Results for crystals that contain iron: densities

Listed below are the densities of 11 crystals that contain iron, as calculated with PET-OMat-S in UPET. The mean atomic mass in the table is not a calculated result. It follows directly from the formula.

| crystal | structure | mean atomic mass (u) | density (g/cm³) |
|---|---|---|---|
| FeB4 | Pnnm | 19.82 | 4.60 |
| NbFe | CsCl type | 74.38 | 8.50 |
| GaFe2P | P2_1 | 53.10 | 7.49 |
| Fe2CoPdB2 | Pma2 | 49.78 | 8.48 |
| MnFe2Ni7Pt2 | Pmm2 | 80.64 | 11.12 |
| CrFeB2 | Pmc2_1 | 32.37 | 6.52 |
| LaFeAsO | P4/nmm | 71.42 | 7.01 |
| Fe2Pd9Pt | P4/mmm | 105.38 | 11.76 |
| MnFeCo | Cmme | 56.57 | 8.23 |
| Nd2Fe3Ru3Si4 | P2/m | 72.63 | 7.72 |
| K3FeF6 | Fm-3m | 28.71 | 2.68 |

- Fe2Pd9Pt has the highest density of all entries (11.76 g/cm³), while K3FeF6 has the lowest (2.68 g/cm³).
- On the whole, a higher mean atomic mass tends to come with a higher density.
- This does not hold for LaFeAsO and Fe2CoPdB2. The mean atomic mass of LaFeAsO is higher (71.42 u against 49.78 u), but its density of 7.01 g/cm³ is lower than the 8.48 g/cm³ of Fe2CoPdB2.
- The density of LaFeAsO is lower than that of Fe2CoPdB2, despite its heavier atoms. Its atoms take up more room (16.9 Å³ against 9.7 Å³ per atom), and since density is mean atomic mass divided by volume per atom, this is what decides it.

Not all of these crystals may be possible to make, and calculations of this kind can't tell us which. Some exist only on paper.